The table lists electron affinity and minimum direct gap for 7 films with (11-20) faces, calculated with r2SCAN+D4 in VASP. Structures had been relaxed with PBEsol before these calculations.

| crystal | crystal structure | film | electron affinity (eV) | minimum direct gap (eV) |
|---|---|---|---|---|
| LiAlO2(11-20) | R-3m | 7.0 Å | 2.00 | 3.893 |
| NaBiSeS(11-20) | R3m | 8.2 Å | 3.02 | 2.124 |
| MgHg2SeS2(11-20) | P3m1 | 8.4 Å | 4.40 | 1.579 |
| InAlSb2(11-20) | P3m1 | 8.9 Å | 3.86 | 1.563 |
| Al2AsP(11-20) | R3m | 9.9 Å | 4.62 | 1.535 |
| Al4C3(11-20) | R-3m | 8.3 Å | 3.69 | 1.442 |
| GaInN2(11-20) | P3m1 | 8.4 Å | 4.50 | 1.082 |

Where the minimum direct gap is larger, the electron affinity is usually smaller. Compare MgHg2SeS2(11-20) and Al4C3(11-20): the minimum direct gap is larger for MgHg2SeS2(11-20) (1.579 eV, against 1.442 eV), but the electron affinity is larger (4.40 eV, against 3.69 eV).